The table below lists the minimum optical phonon frequency and Debye temperature of 7 crystals of space group Imm2, all calculated with PBE in CP2K.

```
crystal    min. optical phonon at Γ (cm⁻¹)  elastic Debye temperature (K)
Ge3Sn3Pb4                               15                         157.19
TiMoN2                                 241                         867.19
Si2Ge3Sn                                64                         362.95
SiGe                                   101                         396.72
GaIn2AsN2                               80                         343.23
Al3Sb2As                                67                         313.72
AlGaInP3                                86                         392.83
```

On the whole, Debye temperature and minimum optical phonon frequency go together here: where the Debye temperature is higher, the minimum optical phonon frequency is usually higher too. Counterexample: Si2Ge3Sn, Debye temperature 362.95 K, minimum optical phonon frequency 64 cm⁻¹, against GaIn2AsN2, Debye temperature 343.23 K, minimum optical phonon frequency 80 cm⁻¹. The Debye temperature is higher for Si2Ge3Sn, the minimum optical phonon frequency lower.